For 11 crystals of space group F-43m, the elastic constant C44, density of states near the Fermi level and shear modulus given below were calculated with LDA in SIESTA.

```
crystal   C44 (GPa)  DOS within 0.2 eV of the Fermi level (states/eV per atom)  shear modulus (GPa)
LiAlPtSn         33                                                       0.24                20.57
LiAgPtSn         65                                                       0.30                24.28
Li2CuPb          55                                                       0.25                33.14
Li2AlPd          58                                                       0.36                34.51
LiCdPtSn         63                                                       0.24                34.71
LiYCu4           42                                                       0.58                41.03
Li2CuSn          66                                                       0.24                41.68
Li2AlPt          72                                                       0.33                43.38
LiMgPtSn         79                                                       0.26                48.13
Li2CuGe          82                                                       0.25                51.62
Mn2FeSb         124                                                       0.89                87.10
```

Mn2FeSb has the highest shear modulus in the table, at 87.10 GPa, and LiAlPtSn the lowest, at 20.57 GPa. Ordered by shear modulus, the crystals fall roughly into the same order of elastic constant C44. LiYCu4 is an exception: its shear modulus is higher than that of LiAgPtSn (41.03 GPa against 24.28 GPa), yet its elastic constant C44 is lower (42 GPa against 65 GPa). The shear modulus decreases steadily down the group in Li2CuGe 51.62 GPa, Li2CuSn 41.68 GPa, Li2CuPb 33.14 GPa.